Calculations with r2SCAN+D3(BJ)-ATM in the unnamed code supply the distance to the site's neighbours and change in volume per atom of 14 cadmium-doped crystals, and these values make up the table below.

| crystal | crystal structure | defect | mean distance to neighbours (Å) | change in volume (%) |
|---|---|---|---|---|
| MgInAg2F7 | Imma | Cd-doped, cell of 44 atoms | 2.23 | -0.84 |
| Cu2ZnSnS4 | I-4 | Cd-doped, cell of 32 atoms | 2.49 | -0.07 |
| Sc3InN4 | P4/mmm | Cd-doped, cell of 32 atoms | 2.34 | 0.30 |
| Sc4In3N7 | C2/m | Cd-doped, cell of 28 atoms | 2.38 | 0.43 |
| GaS | P6_3/mmc | Cd-doped, cell of 32 atoms | 2.50 | 0.44 |
| ScAuSn | half-Heusler | Cd-doped, cell of 48 atoms | 2.85 | 0.53 |
| Al4Se3S | P3m1 | Cd-doped, cell of 32 atoms | 2.56 | 0.56 |
| KZn2BBr2O3 | R32 | Cd-doped, cell of 63 atoms | 2.16 | 1.03 |
| ZnGeO3 | R3c | Cd-doped, cell of 40 atoms | 2.11 | 1.27 |
| NbInO4 | P2/c | Cd-doped, cell of 24 atoms | 2.24 | 1.33 |
| ZnAl2O4 | spinel | Cd-doped, cell of 56 atoms | 2.08 | 1.43 |
| TiZnO3 | R-3 | Cd-doped, cell of 40 atoms | 2.25 | 1.84 |
| MgCu2GeTe4 | I-42m | Cd-doped, cell of 32 atoms | 2.80 | 2.89 |
| InCuTe2 | I-42d | Cd-doped, cell of 32 atoms | 2.82 | 2.94 |

- Of the crystals in the table, Cd-doped InCuTe2 has the largest change in volume per atom, at 2.94 %, and Cd-doped MgInAg2F7 the smallest, at -0.84 %.
- No consistent connection between the distance to the site's neighbours and the change in volume per atom can be discerned in these data.
- Averaged over the 3 crystals that contain copper, the change in volume per atom is 1.92 %. For the remaining crystals the mean is 0.76 %.
- With distances to the site's neighbours of 2.85 Å and 2.82 Å, Cd-doped ScAuSn and Cd-doped InCuTe2 are almost alike in this respect, yet the change in volume per atom is 0.53 % for the one and 2.94 % for the other.